Calculations with PBE in Quantum ESPRESSO gave the density, Fermi velocity and density of states near the Fermi level of the 15 crystals of two elements in this table. The formula alone fixes the mean atomic mass, so it is not a result of the calculations.

```
crystal,structure,density (g/cm³),mean atomic mass (u),mean Fermi velocity (×10⁵ m/s),DOS within 0.2 eV of the Fermi level (states/eV per atom)
BeAl,WC type,2.3,18.00,11.5,0.394
VB,Cmcm,5.7,30.88,3.9,0.308
VB,rock salt,5.2,30.88,4.2,0.271
Mn3Al,Fm-3m,6.9,47.95,1.6,1.392
GaP,P4/mmm,5.0,50.35,11.0,0.510
ZrS,P4/nmm,5.7,61.64,5.0,0.646
YCu,CsCl type,6.0,76.23,5.7,0.597
TiIn,CsCl type,7.0,81.34,2.4,1.456
NiPd,Pmmn,10.3,82.56,2.2,1.617
MgAg3,Cu3Au type,8.0,86.98,12.8,0.286
Ni3Pt,P2/m,12.4,92.79,2.8,1.393
HfCu,WC type,11.3,121.02,3.1,0.989
TaPd3,I4/mmm,13.3,125.05,5.2,0.369
AlW3,Immm,15.2,144.63,4.0,0.671
SiPb3,P3m1,7.3,162.42,4.8,0.449
```

Crystals with a higher density mostly have a higher mean atomic mass. An exception: Ni3Pt has a higher density than SiPb3 (12.4 g/cm³ against 7.3 g/cm³), and still its mean atomic mass of 92.79 u is lower than that of SiPb3, 162.42 u. Although SiPb3 has heavier atoms than Ni3Pt, its volume per atom is 36.9 Å³ against 12.4 Å³. As density is mean atomic mass over volume per atom, this makes SiPb3 the less dense. Compare VB (Cmcm) with GaP as well. The density of VB (Cmcm) is higher (5.7 g/cm³ versus 5.0 g/cm³), while its mean atomic mass is lower (30.88 u versus 50.35 u), which is another exception. Compare the volumes per atom: 16.6 Å³ for GaP, 9.1 Å³ for VB (Cmcm). The extra room taken by each atom explains why GaP is less dense despite its heavier atoms. The density ranges from 2.3 g/cm³ for BeAl to 15.2 g/cm³ for AlW3.